Calculated data: substitution energy, density of states near the Fermi level, maximum atomic spin moment and change in volume per atom of 7 gold-doped crystals. Method: PBEsol. Program: unnamed code.

| crystal | crystal structure | defect | substitution energy (eV) | DOS within 0.4 eV of the Fermi level (states/eV per atom) | max. spin moment of an atom (μB) | change in volume (%) |
|---|---|---|---|---|---|---|
| Al2NiO4 | spinel | Au-doped, cell of 28 atoms | 2.734 | 0.399 | 1.6 | 3.323 |
| FeNi3 | I4/mmm | Au-doped, cell of 32 atoms | 0.621 | 0.961 | 2.8 | 2.140 |
| Co | hcp | Au-doped, cell of 36 atoms | 0.903 | 0.945 | 1.7 | 1.958 |
| InNi3 | Cu3Au type | Au-doped, cell of 32 atoms | −0.005 | 1.134 | 0.3 | 1.830 |
| Fe3Ni13 | P-6m2 | Au-doped, cell of 48 atoms | 0.460 | 1.008 | 2.8 | 1.395 |
| Al4CoNi3 | P4/mmm | Au-doped, cell of 64 atoms | 1.052 | 0.510 | 0.5 | 1.247 |
| VPt3 | I4/mmm | Au-doped, cell of 32 atoms | 0.527 | 0.894 | 0.7 | 0.402 |

- Substitution energy ranges from −0.005 eV for Au-doped InNi3 to 2.734 eV for Au-doped Al2NiO4.
- The substitution energy mostly runs against the density of states near the Fermi level. A higher density of states near the Fermi level tends to mean a lower substitution energy.
- Au-doped FeNi3 goes against this: its density of states near the Fermi level is higher than that of Au-doped VPt3 (0.961 states/eV per atom against 0.894 states/eV per atom), yet its substitution energy is higher (0.621 eV against 0.527 eV).